Elastic constant C33, elastic constant C13 and Young's modulus computed for crystals of four elements

Listed below are 8 crystals of four elements together with their elastic constant C33, elastic constant C13 and Young's modulus. All values were obtained from PET-MAD-S 1.6 calculations performed in UPET 0.3.1.

| crystal | C33 (GPa) | C13 (GPa) | Young's modulus (GPa) |
|---|---|---|---|
| In4Sb2AsP (R3m) | 95 | 31 | 58.4 |
| AlGa4InN6 (P3m1) | 373 | 94 | 248.4 |
| MgZn4SeS4 (R3m) | 127 | 40 | 77.6 |
| GaBAsN (R3m) | 341 | 51 | 240.7 |
| CaTiMoO6 (P312) | 109 | 63 | 130.2 |
| Ba2HfNbO6 (P4/mmm) | 329 | 88 | 259.2 |
| CdHgSeS (P3m1) | 83 | 38 | 40.1 |
| YScInN3 (P3m1) | 352 | 83 | 263.7 |

As a tendency, the Young's modulus is higher for crystals whose elastic constant C13 is higher. The tendency does not hold for AlGa4InN6 and YScInN3. Although the elastic constant C13 of AlGa4InN6 is higher (94 GPa compared with 83 GPa), its Young's modulus, 248.4 GPa, is lower than that of YScInN3, 263.7 GPa. Values of the Young's modulus lie between 40.1 GPa, for CdHgSeS, and 263.7 GPa, for YScInN3.